**Calculated minimum direct gaps of crystals that contain arsenic**

For 15 crystals that contain arsenic, the minimum direct gaps were calculated with rSCAN using VASP, and the results are collected in the following table. Relaxed structures were taken from a prior step with PBE. Derived from the formula alone, the mean atomic mass is not a calculated result.

```
crystal     structure  minimum direct gap (eV)  mean atomic mass (u)
AlIn4As5          R3m                      0.2                    86
Al2In3BAs6         Cm                      0.2                    72
In2AsP            R3m                      0.3                    84
AlGa2Sb2As       Imm2                      0.4                    81
Al4Sb3As         P3m1                      0.6                    69
Al6Sb3AsP2         Cm                      0.7                    55
AlGa4As5        I-4m2                      0.9                    68
AlGa2As3         P3m1                      0.9                    65
Ga2AsP            R3m                      1.1                    61
Cs2CuAsBr6      Fm-3m                      1.4                    88
Al3SbAs2        I-4m2                      1.5                    59
Cs2CuAsCl6      Fm-3m                      1.6                    62
Al2InAs2P        Imm2                      1.6                    58
Al5As3P2          R3m                      2.5                    42
Al2AsP            R3m                      2.6                    40
```

The minimum direct gap decreases steadily through Al2AsP 2.6 eV, Ga2AsP 1.1 eV, In2AsP 0.3 eV, where a single element descends its group. On the whole, a larger minimum direct gap goes with a lower mean atomic mass in this table. Cs2CuAsBr6 and Al4Sb3As run against this tendency: the minimum direct gap of Cs2CuAsBr6 is larger (1.4 eV against 0.6 eV), yet its mean atomic mass is higher (88 u against 69 u). The 4 crystals that contain indium have a mean minimum direct gap of 0.6 eV, the others one of 1.3 eV.